I ran r2SCAN calculations in VASP for 12 crystals of space group F-43m that contain ruthenium, and the table gives the resulting density of states near the Fermi level, net spin moment per atom and degree of spin polarisation near the Fermi level. These values refer to structures relaxed beforehand with PBEsol.

```
crystal     DOS within 0.2 eV of the Fermi level (states/eV per atom)  net moment per atom (μB)  degree of spin polarisation (%)
CoNi2Ru                                                          0.87                       1.3                               66
CoNiCuRu                                                         0.51                       1.1                               38
MnCoRuSi                                                         0.44                       1.0                               88
TiCoNiRu                                                         0.40                       0.7                               53
HfCoNiRu                                                         0.41                       0.7                               53
AlCoNiRu                                                         0.70                       0.7                               39
TaCoNiRu                                                         0.94                       0.5                               52
KLaZrRuO6                                                        0.23                       0.2                              100
KLaHfRuO6                                                        0.24                       0.2                              100
KLaRuSnO6                                                        0.41                       0.2                              100
KLaNbRuO6                                                        0.27                       0.1                              100
SrCaTaRuO6                                                       0.28                       0.1                              100
```

The highest density of states near the Fermi level in the table belongs to TaCoNiRu (0.94 states/eV per atom), and the lowest to KLaZrRuO6 (0.23 states/eV per atom). Crystals with a higher degree of spin polarisation near the Fermi level tend to have a lower density of states near the Fermi level, although the trend is not strict. One departure from the trend: MnCoRuSi has a higher degree of spin polarisation near the Fermi level than TiCoNiRu (88 % versus 53 %), while its density of states near the Fermi level is higher (0.44 states/eV per atom versus 0.40 states/eV per atom). A mean density of states near the Fermi level of 0.64 states/eV per atom is found for the 6 crystals that contain nickel, compared with 0.31 states/eV per atom for the remainder. With degrees of spin polarisation near the Fermi level of 53 % and 52 %, HfCoNiRu and TaCoNiRu hardly differ in this respect, whereas their densities of states near the Fermi level of 0.41 states/eV per atom and 0.94 states/eV per atom do.